### Calculated mean nearest-neighbour distance and density for crystals that contain selenium

I ran PET-OMat-S+D3(BJ) calculations in UPET for 12 crystals that contain selenium, and the table gives their mean nearest-neighbour distance and density. Mean atomic masses are taken from the formulas and are not calculated results. The calculations here do not establish that each crystal can be made. A few of them exist only on paper.

\begin{tabular}{lrrrr}
\hline
crystal & structure & mean nearest-neighbour distance (Å) & mean atomic mass (u) & density (g/cm³) \\
\hline
Al4SeS3 & P-3m1 & 2.348 & 35.4 & 2.650 \\
MgMnSe2 & Cm & 2.523 & 59.3 & 3.905 \\
Al7GaTe4Se4 & R3m & 2.539 & 67.8 & 4.115 \\
BeCdSeS & R3m & 2.226 & 58.1 & 4.669 \\
Ga4In2Se3S3 & Cm & 2.426 & 70.1 & 4.744 \\
Sn2SeS3 & P-3m1 & 2.610 & 68.8 & 4.843 \\
TeSe11 & C2 & 2.455 & 83.0 & 5.356 \\
AlInSe3 & R3c & 2.560 & 75.7 & 5.532 \\
BiSbSe2S & R3m & 2.808 & 104.1 & 6.531 \\
Mo2TeSe3 & P-6m2 & 2.561 & 92.7 & 7.398 \\
Bi6Te7Se2 & C2/m & 2.995 & 153.7 & 7.794 \\
W2TeSe3 & P3m1 & 2.571 & 122.0 & 9.628 \\
\hline
\end{tabular}

The mean atomic mass and the density tend to move together in this set: crystals with a higher mean atomic mass usually have a higher density. An exception to this is MgMnSe2. Its mean atomic mass (59.3 u) is higher than that of BeCdSeS (58.1 u), yet its density (3.905 g/cm³) is lower than the 4.669 g/cm³ of BeCdSeS. Although the atoms of MgMnSe2 are heavier, it is less dense than BeCdSeS. The reason is the volume per atom: 25.218 Å³ for MgMnSe2 against 20.670 Å³ for BeCdSeS. For the crystals that contain tellurium, 5 in all, the mean density comes to 6.858 g/cm³, against 4.696 g/cm³ for the remaining ones. At the top of the density range is W2TeSe3 with 9.628 g/cm³, and at the bottom is Al4SeS3 with 2.650 g/cm³.